**Table of distance to the site's neighbours, gap between filled and empty levels and substitution energy for point defects in crystals that contain oxygen**

We calculated the distance to the site's neighbours, gap between filled and empty levels and substitution energy of 10 point defects in crystals that contain oxygen with r2SCAN, using the unnamed plane-wave code, and collected the results in this table.

<table>
<tr><th>crystal</th><th>crystal structure</th><th>defect</th><th>mean distance to neighbours (Å)</th><th>gap between filled and empty levels (eV)</th><th>substitution energy (eV)</th></tr>
<tr><td>PbO2</td><td>Pa-3</td><td>Cl-doped, cell of 24 atoms</td><td>2.6076</td><td>0.0</td><td>1.1</td></tr>
<tr><td>ZnWO4</td><td>P2/c</td><td>S-doped, cell of 24 atoms</td><td>2.2368</td><td>2.8</td><td>3.6</td></tr>
<tr><td>MgO</td><td>rock salt</td><td>Hf-doped, cell of 54 atoms</td><td>2.2205</td><td>0.0</td><td>5.0</td></tr>
<tr><td>Sr2SnO4</td><td>Cmce</td><td>Bi-doped, cell of 28 atoms</td><td>2.1965</td><td>0.3</td><td>3.5</td></tr>
<tr><td>ScB3O6</td><td>C2</td><td>Mg-doped, cell of 40 atoms</td><td>2.1957</td><td>0.0</td><td>4.9</td></tr>
<tr><td>AlAgO2</td><td>P6_3/mmc</td><td>Tl-doped, cell of 32 atoms</td><td>2.1623</td><td>1.5</td><td>8.5</td></tr>
<tr><td>TiZnO3</td><td>R3c</td><td>Bi-doped, cell of 40 atoms</td><td>2.1406</td><td>0.2</td><td>7.9</td></tr>
<tr><td>In2Si2O7</td><td>C2/m</td><td>Mn-doped, cell of 33 atoms</td><td>2.0571</td><td>1.3</td><td>0.1</td></tr>
<tr><td>MgZnSn2O6</td><td>R3</td><td>Al-doped, cell of 40 atoms</td><td>1.9245</td><td>0.0</td><td>-1.9</td></tr>
<tr><td>ZrSiO4</td><td>I4_1/amd</td><td>Ga-doped, cell of 36 atoms</td><td>1.7931</td><td>0.0</td><td>6.3</td></tr>
</table>

The substitution energy doesn't follow the gap between filled and empty levels in any obvious pattern across this table. The defect energies are for neutral defects, with atoms taken from or given to the pure elements.